For 7 point defects in crystals that contain tantalum, the change in volume per atom, maximum atomic spin moment and gap between filled and empty levels given below were obtained from r2SCAN calculations performed with the unnamed code.

```
crystal	crystal structure	defect	change in volume (%)	max. spin moment of an atom (μB)	gap between filled and empty levels (eV)
Ta2O5	Pmmn	2.5% As	1.85	0.45	1.1
Ta2NiO6	P4_2/mnm	Cu-doped, cell of 36 atoms	0.27	1.69	0.8
TaNO	C2/m	Pb-doped, cell of 48 atoms	1.71	0.60	0.7
GdTaO4	C2/c	12.5% F	2.06	6.90	0.6
KTaO3	cubic perovskite	4.17% N	0.61	0.60	0.0
LiTaO3	R3c	Pb-doped, cell of 40 atoms	1.69	0.15	0.0
K2TaSbO6	P4/mmm	16.7% N	2.67	0.65	0.0
```

A comparison of the maximum atomic spin moment with the change in volume per atom reveals no clear trend for the crystals listed. The change in volume per atom is largest for K2TaSbO6 with 16.7% N (2.67 %) and smallest for Cu-doped Ta2NiO6 (0.27 %).